Distance to the site's neighbours, substitution energy and change in volume per atom of gallium-doped crystals

For 10 gallium-doped crystals, the distance to the site's neighbours, substitution energy and change in volume per atom were obtained from PET-OMat-S calculations in UPET and are collected in the following table.

| crystal | crystal structure | defect | mean distance to neighbours (Å) | substitution energy (eV) | change in volume (%) |
|---|---|---|---|---|---|
| Co3Si | P6_3/mmc | Ga-doped, cell of 24 atoms | 2.5085 | 0.902 | 1.7 |
| Si3N4 | P6_3/m | Ga-doped, cell of 28 atoms | 1.8867 | 3.081 | 2.4 |
| NbAl10Mo | R-3 | Ga-doped, cell of 48 atoms | 2.8281 | 0.307 | 0.2 |
| Si | R-3 | Ga-doped, cell of 32 atoms | 2.4508 | 0.458 | 0.3 |
| Cu2ZnSnSe4 | I-42m | Ga-doped, cell of 32 atoms | 2.4727 | -0.561 | -1.7 |
| Mg2Zn5O7 | R3m | Ga-doped, cell of 42 atoms | 1.9162 | 0.027 | 0.6 |
| RbKAl2F8 | Cmmm | Ga-doped, cell of 24 atoms | 1.9143 | 3.815 | 2.1 |
| Mo3B2 | P4/mbm | Ga-doped, cell of 30 atoms | 2.1546 | 2.199 | 3.0 |
| Zn2GeSnO6 | R3 | Ga-doped, cell of 40 atoms | 2.0152 | 0.522 | 0.7 |
| Pt2SiGe | P2_1/m | Ga-doped, cell of 32 atoms | 2.6968 | -0.104 | 0.3 |

Crystals with a larger change in volume per atom tend to have a higher substitution energy as well. Contrary to this tendency, Ga-doped Mo3B2 has a larger change in volume per atom than Ga-doped RbKAl2F8 (3.0 % against 2.1 %), while its substitution energy is lower (2.199 eV against 3.815 eV). Neutral defects are assumed throughout, and the pure elements serve as the reservoir with which atoms are exchanged.